Defect formation energy and maximum shift of a host atom of point defects in crystals that contain molybdenum

The table lists the defect formation energy and maximum shift of a host atom of 18 point defects in crystals that contain molybdenum. We calculate all values with PET-MAD-S 1.6 in UPET 0.3.1.

\begin{tabular}{lrrrr}
\hline
crystal & crystal structure & defect & defect formation energy (eV) & max. shift of a host atom (Å) \\
\hline
NbW2Mo2C5 & P3m1 & W vacancy (site 2 of 2), cell of 39 atoms & 5.9 & 0.177 \\
TaMoSe4 & – & Ta vacancy, sheet, cell of 35 atoms & 5.9 & 0.486 \\
NbWMo & P3m1 & W vacancy, cell of 26 atoms & 3.2 & 0.162 \\
TiTaMo4 & Amm2 & Mo vacancy (next to 4 Mo, 2 Ta and 2 Ti), cell of 35 atoms & 3.0 & 0.085 \\
NbPd2MoSi2 & Pmn2\_1 & Si vacancy (next to 2 Mo, 3 Nb and 4 Pd), cell of 23 atoms & 2.4 & 0.168 \\
Ti3Al2Mo & P-3m1 & Al vacancy, cell of 53 atoms & 2.3 & 0.296 \\
NbAl10Mo & P312 & Al vacancy (site 3 of 5), cell of 35 atoms & 1.9 & 0.049 \\
Ta2W2MoN5 & P3m1 & N vacancy (site 4 of 5), cell of 39 atoms & 1.8 & 0.096 \\
Al10WMo & P312 & Al vacancy (site 5 of 5), cell of 35 atoms & 1.8 & 0.101 \\
MoP & WC type & P-on-Mo antisite, cell of 36 atoms & 1.7 & 0.058 \\
Nb2MoSi6 & C222 & Si vacancy (next to 3 Mo, 2 Nb and 9 Si), cell of 35 atoms & 1.4 & 0.226 \\
Al5CuMo2 & P4/mmm & Cu-on-Mo antisite (next to 12 Al), cell of 32 atoms & 1.4 & 0.077 \\
Al5CuWMo & P4/mmm & W vacancy, cell of 31 atoms & 1.3 & 0.145 \\
TiNb2Mo2N5 & P3m1 & Nb vacancy (site 2 of 2), cell of 39 atoms & 0.8 & 0.082 \\
HfTiMo2Si4 & C2/m & Mo-on-Ti antisite, cell of 32 atoms & 0.7 & 0.133 \\
W2MoSi6 & C222 & W-on-Mo antisite, cell of 36 atoms & 0.5 & 0.004 \\
Nb2W2Mo & I4/mmm & Mo-on-Nb antisite, cell of 25 atoms & 0.2 & 0.028 \\
RhMo & R-3m & Rh-on-Mo antisite, −1\% biaxial strain in the (0001) plane, cell of 32 atoms & -0.6 & 0.015 \\
\hline
\end{tabular}

Taking the 3 crystals that contain tantalum as one group, we obtain a mean defect formation energy of 3.6 eV. The other crystals give 1.7 eV. Most crystals follow one pattern here: the larger the maximum shift of a host atom, the higher the defect formation energy. Compared with the Mo vacancy in TiTaMo4, the Si vacancy in Nb2MoSi6 goes against the trend. It has a larger maximum shift of a host atom, 0.226 Å instead of 0.085 Å, and still its defect formation energy of 1.4 eV is lower than the 3.0 eV of the Mo vacancy in TiTaMo4. Each defect is neutral, and its energy refers to exchange of atoms with the pure elements.